The values in the table are computed ones: the band gap and ionisation energy of 7 films that contain tellurium, from PBEsol runs in the unnamed plane-wave code.

| crystal | crystal structure | film | band gap (eV) | ionisation energy (eV) |
|---|---|---|---|---|
| Mg2Zn4Te3S3(010) | Cm | 6.2 Å | 2.405 | 5.82 |
| MgZn2Te3(100) | – | 11 Å, Te at the surface | 1.930 | 5.37 |
| Zn2BeTeSe2(11-20) | P3m1 | 6.0 Å | 1.676 | 5.62 |
| MgHgTe2(11-20) | R3m | 6.9 Å | 1.297 | 5.25 |
| CdTe(110) | zinc blende | 20.6 Å | 1.031 | 5.23 |
| Zn2CdHg2Te5(010) | Imm2 | 8.9 Å | 0.939 | 5.00 |
| ScZn2Te3H(11-20) | P-6m2 | 9.7 Å | 0.499 | 4.83 |

There is a tendency in the table: a higher ionisation energy mostly comes with a larger band gap. An example that breaks the trend is Zn2BeTeSe2(11-20), which has a higher ionisation energy than MgZn2Te3(100) (5.62 eV and 5.37 eV) but a band gap that is smaller (1.676 eV and 1.930 eV).